## Crystals that contain gallium: mean nearest-neighbour distance and Young's modulus

The table below lists the mean nearest-neighbour distance and Young's modulus of 12 crystals that contain gallium. I calculate all values with PET-OMAD-S in UPET.

| crystal | structure | mean nearest-neighbour distance (Å) | Young's modulus (GPa) |
|---|---|---|---|
| Ga3In5Te8 | C2 | 2.844 | 37 |
| GaInS3 | Cc | 2.291 | 42 |
| GaInAg2Te4 | I-4 | 2.692 | 44 |
| Ga5In3Sb8 | Pm | 2.678 | 59 |
| Al2Ga3InSb6 | P31m | 2.664 | 63 |
| Ga2In5SbAs6 | R3m | 2.580 | 64 |
| AlGaIn2Sb2As2 | Pc | 2.549 | 65 |
| AlGa2In5P8 | Pm | 2.428 | 86 |
| Ga2AsP | Pmn2_1 | 2.376 | 102 |
| Ga2InCu3O6 | C2/m | 1.890 | 143 |
| ScAl2GaIn2N6 | Cm | 1.961 | 189 |
| VGaFe2 | Heusler | 2.444 | 302 |

Ga3In5Te8 has the largest mean nearest-neighbour distance in the table, 2.844 Å, and Ga2InCu3O6 the smallest, 1.890 Å. The Young's modulus and the mean nearest-neighbour distance mostly run against each other. A higher Young's modulus usually comes with a smaller mean nearest-neighbour distance. Compare Ga2In5SbAs6 with GaInS3. The Young's modulus is 64 GPa for Ga2In5SbAs6 and 42 GPa for GaInS3. The mean nearest-neighbour distance is 2.580 Å and 2.291 Å. So Ga2In5SbAs6 has the higher Young's modulus and yet the larger mean nearest-neighbour distance.